**Exercise: distance to the site's neighbours, change in volume per atom and maximum gap near the Fermi level for a set of point defects in crystals that contain oxygen**

Using VASP with PBEsol, the distance to the site's neighbours, change in volume per atom and maximum gap near the Fermi level were calculated for each of 8 point defects in crystals that contain oxygen, and the table records the results.

| crystal | crystal structure | defect | mean distance to neighbours (Å) | change in volume (%) | max. gap near the Fermi level (eV) |
|---|---|---|---|---|---|
| BaSrTi2O6 | R3m | 8.33% N | 1.9925 | 0.607 | 0.867 |
| WMoO6 | P4mm | V-doped, cell of 32 atoms | 1.8215 | -0.594 | 0.234 |
| Na2LiSbO4 | P-6m2 | Mg-doped, −1% biaxial strain in the (0001) plane, cell of 32 atoms | 1.9827 | 1.330 | 0.274 |
| MgCdSn2O6 | R3 | 8.33% N | 2.1832 | 1.047 | 0.742 |
| ZrO2 | rutile | 6.25% F, +1% biaxial strain in the (001) plane | 2.2701 | 0.373 | 3.702 |
| La2O3 | P-3m1 | 11.1% F, −1% biaxial strain in the (0001) plane | 2.8095 | 0.213 | 3.106 |
| ScAl3O6 | R3 | Lu-doped, cell of 40 atoms | 2.1995 | 0.897 | 4.982 |
| TiO2 | Imma | 12.5% N, +3% biaxial strain in the (100) plane | 2.0019 | 1.403 | 0.826 |

The change in volume per atom did not follow the distance to the site's neighbours in any clear way here. At one end of the range stood TiO2 with 12.5% N, with a change in volume per atom of 1.403 %, the largest change in volume per atom in the table. At the other end stood V-doped WMoO6, with -0.594 %.